Gap between filled and empty levels and defect formation energy for tellurium vacancies

The table lists gap between filled and empty levels and defect formation energy for 14 tellurium vacancies, calculated with PBEsol in Quantum ESPRESSO.

```
crystal	crystal structure	defect	gap between filled and empty levels (eV)	defect formation energy (eV)
AgAuTe4	P2/c	Te vacancy (4-fold site), cell of 23 atoms	0.0	1.184
Ge3Te2S	Cm	Te vacancy (site 2 of 2), cell of 23 atoms	0.4	2.135
InSbTe3	–	Te vacancy (next to 3 In and 3 Sb), sheet, cell of 19 atoms	0.0	1.480
ZnHg4Te5	R3m	Te vacancy (site 3 of 5), cell of 29 atoms	0.0	1.435
MoTe2	–	Te vacancy, sheet, cell of 35 atoms	0.9	2.391
Mg6Te4SeS	C2/m	Te vacancy (site 2 of 2), cell of 35 atoms	0.4	2.775
Na4Ag4Te2SeS	I4mm	Te vacancy, cell of 23 atoms	0.5	1.903
MgPbTeSe	R3m	Te vacancy, cell of 27 atoms	0.4	1.771
Hg3Te2Se	P3m1	Te vacancy (site 1 of 2), cell of 23 atoms	0.0	1.660
BaTe2	I4/mcm	Te vacancy, cell of 23 atoms	0.3	-1.100
Cd3Te2Se	P3m1	Te vacancy (site 2 of 4), cell of 35 atoms	0.5	2.362
Ge5Te3S2	Cm	Te vacancy (site 1 of 3), cell of 29 atoms	0.1	2.214
Rb2Te	antifluorite	Te vacancy, cell of 23 atoms	0.5	3.499
Zn6Te5Se	P31m	Te vacancy (site 1 of 2), cell of 35 atoms	1.0	3.099
```

The highest defect formation energy belongs to the Te vacancy in Rb2Te, at 3.499 eV. The lowest belongs to the Te vacancy in BaTe2, at -1.100 eV. Defect formation energy and gap between filled and empty levels tend to rise together: where defect formation energy is higher, gap between filled and empty levels is mostly larger. The Te vacancy in Hg3Te2Se and the Te vacancy in BaTe2 depart from this. The defect formation energy of the Te vacancy in Hg3Te2Se is higher (1.660 eV against -1.100 eV), but its gap between filled and empty levels is smaller (0.0 eV against 0.3 eV). Defect energies are for neutral defects, with atoms exchanged with the pure elements.